## Results for sheets that contain selenium: electron affinity and band gap

For 10 sheets that contain selenium, we calculated electron affinity and band gap with r2SCAN as implemented in VASP, and the results are collected below. Before these calculations, the crystal structures were relaxed with a different method, rev-vdW-DF2.

| crystal | form | electron affinity (eV) | band gap (eV) |
|---|---|---|---|
| PtSnP2Se6 | 2 layers | 4.61 | 0.95 |
| Ge2SeS | 3 layers | 3.56 | 1.30 |
| PbSeO3 | 2 layers | 2.43 | 3.67 |
| GeSe | 3 layers | 3.61 | 1.11 |
| PbSe | 3 layers | 3.26 | 1.33 |
| WSe2 | single layer | 3.53 | 1.74 |
| SnSe | 2 layers | 3.46 | 1.07 |
| Sc2Ge2Se5 | 2 layers | 4.89 | 1.06 |
| CrAgP2Se6 | 2 layers | 4.61 | 0.90 |
| ZrSeS | 4 layers | 5.30 | 0.87 |

As a rule, crystals with a larger electron affinity here have a smaller band gap, though not every pair follows it. The tendency does not hold for Ge2SeS and SnSe. The electron affinity is 3.56 eV for Ge2SeS and 3.46 eV for SnSe, while the band gap is 1.30 eV and 1.07 eV respectively, so the band gap of Ge2SeS is larger. Looking at the electron affinity, ZrSeS sits at the top with 5.30 eV, while PbSeO3 is at the bottom with 2.43 eV.